In this exercise we examine 18 crystals that contain tin. The table reports their volume per atom and formation energy, each calculated with PET-OMAD-S as implemented in UPET 0.3.1.

```
crystal,structure,volume per atom (Å³),formation energy (eV/atom)
Rb2SnI3Br3,Fmm2,37.9,-1.172
SiGeSn2Te8,Pmmm,31.9,0.190
CdCu2SnTe4,P1,29.6,-0.110
Ge9Sn4Pb3,P3m1,28.9,0.167
GeSn,wurtzite,28.5,0.037
Sn6Te3SeS2,Pmmm,28.1,-0.308
SnPb3Se4,P4/mmm,27.9,-0.506
SiGeSn2,Pm,27.6,0.094
Si2Ge3Sn3,P3m1,26.2,0.083
MgSn3,P6_3/mmc,24.9,-0.070
Si2Ge3Sn,Pmn2_1,23.5,0.048
YAgSn,P6_3mc,22.9,-0.679
MoSnPbC,Pmm2,21.6,0.763
Ga4GeSn3,I-42m,21.5,0.052
Ti4PdPt3Si2Sn2,Cmm2,17.9,-0.834
CuAg2Sn,P2_1/m,16.7,0.000
ZnSnN2,Pca2_1,13.5,-0.010
ZnSnN2,P-6m2,12.8,0.148
```

No clear tendency links the volume per atom with the formation energy in this set of crystals. Among these crystals, Rb2SnI3Br3 has the largest volume per atom and ZnSnN2 (P-6m2) the smallest.